The table below lists the effective hole mass and minimum direct gap of 15 crystals that contain arsenic, as calculated with PBEsol in Quantum ESPRESSO. Unlike the other columns, the mean atomic mass derives from the chemical formula alone.

```
crystal,structure,mean atomic mass (u),hole mass (mₑ),minimum direct gap (eV)
Al4AsP3,P-4m2,34.47,0.31,1.355
MgSiAsP,I2_12_12_1,39.57,0.28,1.083
Al3Ga2As2P3,Cm,46.32,0.24,1.661
CaAs2C,R-3m,50.48,0.17,0.551
Al3SbAsP,Imm2,51.43,0.24,1.113
Al4Ga2As5P,P3m1,54.41,0.21,0.984
PbSbAsO6,P312,55.54,0.64,2.365
Ga3AsP2,Imm2,57.67,0.18,1.294
Al7Sb3As4,R3m,60.99,0.26,0.486
Al2In4AsP5,Pmm2,61.92,0.18,1.037
Ga3InAs2P2,Pmm2,66.97,0.11,0.566
AlGaInAs3,Cm,72.72,0.09,0.483
Al2GaSb2As,Imm2,73.69,0.13,0.533
In6AsP5,P-4m2,76.56,0.08,0.366
In6AsP5,C222,76.56,0.08,0.386
```

The minimum direct gap ranges from 0.366 eV for In6AsP5 (P-4m2) to 2.365 eV for PbSbAsO6. In general, crystals with a larger effective hole mass also have a larger minimum direct gap, although the relation is not strict. The tendency is not followed by Al7Sb3As4 and Ga3AsP2. Here Al7Sb3As4 has the larger effective hole mass, 0.26 mₑ compared with 0.18 mₑ, while its minimum direct gap of 0.486 eV is smaller than the value of 1.294 eV for Ga3AsP2. A mean minimum direct gap of 0.568 eV is obtained for the 5 crystals that contain indium, against 1.143 eV for all others. The calculations say nothing about whether these crystals can be made, and some of them have so far existed only on paper.